For 11 crystals of two elements, the effective electron mass and effective hole mass have been calculated with TPSS, using Quantum ESPRESSO. The results are collected in the table below. Before the present calculations, PBEsol had been used to relax the crystal structures. It should be stated that the mean atomic mass follows from the formula alone and is not a calculated quantity.

| crystal | structure | electron mass (mₑ) | mean atomic mass (u) | hole mass (mₑ) |
|---|---|---|---|---|
| BP | zinc blende | 0.313 | 20.9 | 0.289 |
| CdS | wurtzite | 0.144 | 72.2 | 0.393 |
| ZnS | wurtzite | 0.188 | 48.7 | 0.480 |
| MgS | rock salt | 0.358 | 28.2 | 0.510 |
| BeS | wurtzite | 0.408 | 20.5 | 0.596 |
| CuBr | wurtzite | 0.166 | 71.7 | 0.602 |
| SiC | P6_3mc | 0.353 | 20.0 | 0.631 |
| MgS | wurtzite | 0.268 | 28.2 | 0.715 |
| CuCl | wurtzite | 0.253 | 49.5 | 1.032 |
| NaH | rock salt | 0.484 | 12.0 | 1.534 |
| CaF2 | fluorite | 0.559 | 26.0 | 1.961 |

On the whole, effective electron mass and mean atomic mass move in opposite directions across the table, although individual crystals depart from this. This does not hold for CaF2 and SiC. The effective electron mass is 0.559 mₑ for CaF2 and 0.353 mₑ for SiC, while the mean atomic mass is 26.0 u and 20.0 u, so the mean atomic mass of CaF2 is higher. The tendency is not followed by MgS (rock salt) and BP either. For MgS (rock salt) the effective electron mass is 0.358 mₑ and for BP it is 0.313 mₑ, so that MgS (rock salt) has the larger effective electron mass. Its mean atomic mass, however, is higher: 28.2 u for MgS (rock salt) against 20.9 u for BP. Among all entries, the effective electron mass is largest for CaF2, with 0.559 mₑ, and smallest for CdS, with 0.144 mₑ.